**Calculated Grüneisen parameter, density of states near the Fermi level and linear thermal expansion coefficient at 300 K for crystals of the Cu3Au type that contain aluminium**

For 6 crystals of the Cu3Au type that contain aluminium, the Grüneisen parameter, density of states near the Fermi level and linear thermal expansion coefficient at 300 K were calculated with PBEsol using Quantum ESPRESSO 7.5, and the table gives the results.

\begin{tabular}{lrrr}
\hline
crystal & Grüneisen parameter at 300 K & DOS within 0.2 eV of the Fermi level (states/eV per atom) & linear thermal expansion at 300 K (×10⁻⁶/K) \\
\hline
Al3Rh & 2.45 & 0.31 & 15 \\
HfAl3 & 1.66 & 0.43 & 11 \\
Al3Ag & 2.58 & 0.34 & 22 \\
ScAl3 & 1.57 & 0.31 & 13 \\
AlCu3 & 2.07 & 0.31 & 14 \\
Al3Cu & 2.41 & 0.35 & 21 \\
\hline
\end{tabular}

In this table, the density of states near the Fermi level and the Grüneisen parameter show no clear relation.